Maximum atomic spin moments of crystals that contain oxygen

This table covers 10 crystals that contain oxygen. Its columns give the maximum atomic spin moments, computed with HSE06 using VASP. The geometries were fixed in advance. They had been relaxed with PBEsol. The mean atomic mass is the exception among the columns. It follows from the formula alone.

```
crystal                    max. spin moment of an atom (μB)  mean atomic mass (u)
LiVCuO4 (Imma)                                        0.736                  26.5
TiVO4 (Cmmm)                                          0.939                  27.1
Ti3VO8 (C2/m)                                         0.963                  26.9
TiVO4 (I4_1md)                                        0.985                  27.1
TaVO4 (I-4m2)                                         1.874                  49.3
CoO (R-3m)                                            2.610                  37.5
CoNiO2 (P4/mmm)                                       2.707                  37.4
TaNbCr2O8 (Imm2)                                      2.879                  42.2
MgFe2O4 (I4_1/amd)                                    4.216                  28.6
BiFeO3 (cubic perovskite)                             4.270                  62.6
```

- BiFeO3 has the largest maximum atomic spin moment here, 4.270 μB. LiVCuO4 has the smallest, 0.736 μB.
- The maximum atomic spin moment and the mean atomic mass tend to move together. A larger maximum atomic spin moment usually comes with a higher mean atomic mass. There can be exceptions.
- Not every pair follows this. For MgFe2O4, the maximum atomic spin moment is 4.216 μB, above the 1.874 μB of TaVO4. But the mean atomic mass of MgFe2O4 is 28.6 u, which is lower than the 49.3 u of TaVO4.
- Look at the 5 crystals that contain vanadium. On average their maximum atomic spin moment is 1.099 μB. For the rest it is 3.336 μB.